### Calculated volume per atom, bulk modulus, shear modulus and minimum optical phonon frequency of crystals of space group Cmmm

The following table holds results for 11 crystals of space group Cmmm, namely their volume per atom, bulk modulus, shear modulus and minimum optical phonon frequency. These were computed with MACE-MPA-0 in MACE.

```
crystal,volume per atom (Å³),bulk modulus (GPa),shear modulus (GPa),min. optical phonon at Γ (cm⁻¹)
TaNb2C3,11.35,352.3,192,113.86
Ru3O8,11.22,230.0,99,77.29
NbCrO4,11.34,210.3,90,-82.92
Re2MoO9,15.26,162.2,94,-93.29
Mg5CuO6,9.64,157.0,97,168.42
NiCu7,11.86,136.4,51,109.50
LaGdRu4Si4,17.53,125.7,70,82.62
BaZrNi8Sn2,15.81,120.0,46,-43.50
CrCoCl2F2,16.45,59.2,26,107.31
BaEuAl8,22.32,55.9,28,68.57
LaBi2,32.80,47.7,15,29.59
```

Of the crystals in the table, TaNb2C3 has the highest shear modulus, at 192 GPa, and LaBi2 has the lowest, at 15 GPa. Across most of the table, the crystals with a higher bulk modulus are also the ones with a higher shear modulus. Mg5CuO6 and NbCrO4 are one counterexample. The bulk modulus of NbCrO4 (210.3 GPa) is higher than that of Mg5CuO6 (157.0 GPa), but the shear modulus of NbCrO4 (90 GPa) is lower than that of Mg5CuO6 (97 GPa). In the phonon table, a negative frequency stands for an imaginary one. An imaginary frequency means that the structure is not stable in this form.